For 10 crystals of space group P2/m, we calculated the density of states near the Fermi level, formation energy and mean nearest-neighbour distance with PBEsol, running VASP. Here is what came out. The mean atomic mass in the table follows from the formula alone, so no calculation was needed for it.

| crystal | DOS within 0.2 eV of the Fermi level (states/eV per atom) | mean atomic mass (u) | formation energy (eV/atom) | mean nearest-neighbour distance (Å) |
|---|---|---|---|---|
| NbVMo2 | 0.7 | 83.9 | -0.072 | 2.669 |
| Ti2FeMo | 1.1 | 61.9 | -0.091 | 2.522 |
| Cr2CuS4 | 0.5 | 42.3 | -0.562 | 2.355 |
| NbCrMo2N4 | 0.5 | 49.1 | -0.781 | 2.114 |
| TaVTe4 | 0.6 | 123.7 | -0.320 | 2.713 |
| Co2CuAg3 | 0.9 | 84.2 | 0.365 | 2.565 |
| ZnCoPt2O4 | 0.6 | 72.3 | -0.906 | 1.918 |
| Cr3WSb4 | 0.6 | 103.4 | 0.284 | 2.688 |
| Mn3Ni2Pd | 0.6 | 64.8 | 0.035 | 2.501 |
| Ti2NbMoN4 | 0.5 | 42.6 | -1.387 | 2.112 |

- On the whole, the mean nearest-neighbour distance follows the mean atomic mass upward, although some crystals may not fit the trend.
- ZnCoPt2O4 and Cr2CuS4 go against this. The mean atomic mass of ZnCoPt2O4 is higher (72.3 u versus 42.3 u), but its mean nearest-neighbour distance, 1.918 Å, is smaller than the 2.355 Å of Cr2CuS4.
- The mean nearest-neighbour distance ranges from 1.918 Å for ZnCoPt2O4 up to 2.713 Å for TaVTe4.

Calculations of this kind don't show whether all of these crystals can be made, and some of them exist only on paper.